Here we look at 7 crystals of space group R-3m that contain oxygen. For each of them the table gives the minimum optical phonon frequency, volume per atom, maximum zone-centre phonon frequency without LO shift and band gap, calculated with PBE in Quantum ESPRESSO 7.5.

```
crystal   min. optical phonon at Γ (cm⁻¹)  volume per atom (Å³)  max. phonon at Γ, no LO shift (cm⁻¹)  band gap (eV)
LiGaO2                                187                  9.16                                 553.4           3.78
CoAgO2                                -50                 10.97                                 525.7           0.00
BaMgC2O6                              -84                 12.64                                1417.5           4.11
Cu3AgO2                                80                 14.67                                 608.4           0.71
KAsO2                                -218                 14.72                                 428.5           0.54
KSbO2                                -166                 17.07                                 379.3           0.21
Sr2SeO                                 91                 23.63                                 264.5           2.01
```

- Among the crystals in the table, Sr2SeO has the largest volume per atom (23.63 Å³), and LiGaO2 has the smallest volume per atom (9.16 Å³).
- There is a tendency in the table for the maximum zone-centre phonon frequency without LO shift to be lower where the volume per atom is larger.
- The tendency is not without exceptions. Compare BaMgC2O6 with LiGaO2: the volume per atom of BaMgC2O6, 12.64 Å³, is larger than the 9.16 Å³ of LiGaO2, and yet the maximum zone-centre phonon frequency without LO shift of BaMgC2O6, 1417.5 cm⁻¹, is higher than that of LiGaO2, 553.4 cm⁻¹.
- The same kind of exception appears for Cu3AgO2 and CoAgO2. Although the volume per atom of Cu3AgO2 (14.67 Å³) is larger than that of CoAgO2 (10.97 Å³), the maximum zone-centre phonon frequency without LO shift of Cu3AgO2 (608.4 cm⁻¹) is higher than that of CoAgO2 (525.7 cm⁻¹).

The phonon frequencies below follow the usual convention: imaginary frequencies are written as negative numbers. Any negative value therefore tells us that this form of the structure is not stable.